### Calculated minimum direct gaps of crystals that contain germanium

Calculations with G0W0@PBE in VASP 6.6.1 supplied the minimum direct gaps of the 17 crystals that contain germanium shown in the table. The crystal structures were relaxed beforehand with PBEsol. Unlike the other columns, the mean atomic mass derives from the formula rather than from the calculations.

| crystal | structure | mean atomic mass (u) | minimum direct gap (eV) |
|---|---|---|---|
| Mg2SiGeN4 | I-4 | 25.7 | 4.877 |
| SiGeO4 | C222_1 | 27.5 | 7.448 |
| SiGeN2O | P2_1 | 28.9 | 5.990 |
| K2GeF6 | P-3m1 | 29.4 | 10.518 |
| Si7Ge | I-42m | 33.7 | 1.155 |
| HfSi2GeO8 | Pm | 36.3 | 4.024 |
| ZnGeO3 | R3c | 37.2 | 3.513 |
| Si3Ge | Pm | 39.2 | 1.084 |
| ZnGeN2 | R-3m | 41.5 | 1.882 |
| HfGe3O8 | P2/m | 43.7 | 3.386 |
| Si5Ge3 | Pmm2 | 44.8 | 0.986 |
| SrSiGePbO6 | Pmmm | 49.2 | 2.704 |
| HfGeO4 | I-4m2 | 52.5 | 5.347 |
| SiGe3 | R3m | 61.5 | 1.028 |
| SiGe3 | C2/m | 61.5 | 1.049 |
| Ti2Pt2SiGe | P-4m2 | 97.8 | 1.314 |
| OsGe | P2_13 | 131.4 | 0.699 |

A larger minimum direct gap tends to go with a lower mean atomic mass, although not in every case. HfGeO4 has a larger minimum direct gap than Si7Ge (5.347 eV against 1.155 eV), yet its mean atomic mass is higher, at 52.5 u against 33.7 u. Calculations of this kind do not establish whether all of these crystals can be synthesized, and some of them exist only as theoretical structures.